Layer spacing, energy above the bulk and mean nearest-neighbour distance of sheets that contain bismuth

Calculated values of layer spacing, energy above the bulk and mean nearest-neighbour distance for 12 sheets that contain bismuth follow. Method: PET-OMat-S+D3(BJ), program: UPET 0.3.1.

```
crystal            form  layer spacing (Å)  energy above the bulk (J/m²)  mean nearest-neighbour distance (Å)
Bi2S2O         2 layers            13.8265                         0.678                               2.5042
Bi2Te3         2 layers            10.1971                         0.415                               3.0955
Bi4Sb2Te9      2 layers            10.1820                         0.402                               3.0538
BiSb3Te6       2 layers            10.1306                         0.391                               3.0231
BiSb7Te12      2 layers            10.1060                         0.390                               3.0215
Bi2Sb4Te6Se3   2 layers             9.9397                         0.387                               2.9864
Bi2Te2Se       3 layers             9.8413                         0.418                               3.0540
Bi2TeSe2       3 layers             9.7526                         0.348                               2.9454
InBi2SbTe3Se3  2 layers             9.7166                         0.402                               2.8677
Bi2Sb4Te3Se6   2 layers             9.5580                         0.381                               2.8779
Bi4Se5S        2 layers             9.5058                         0.348                               2.8851
InBiSe3        2 layers             9.3665                         0.378                               2.7728
```

A larger layer spacing tends to go with a higher energy above the bulk in this set. The trend breaks for BiSb3Te6 and Bi2Te2Se. Although the layer spacing of BiSb3Te6 is larger, at 10.1306 Å against 9.8413 Å, its energy above the bulk of 0.391 J/m² is lower than the 0.418 J/m² of Bi2Te2Se. Likewise, Bi2Sb4Te6Se3 has a larger layer spacing than InBi2SbTe3Se3, with 9.9397 Å against 9.7166 Å, but a lower energy above the bulk, with 0.387 J/m² against 0.402 J/m². Mean layer spacing: 9.6686 Å for the 7 entries that contain selenium, 10.8884 Å for the rest. Of all entries, Bi2S2O reaches the largest layer spacing (13.8265 Å), while InBiSe3 has the smallest (9.3665 Å).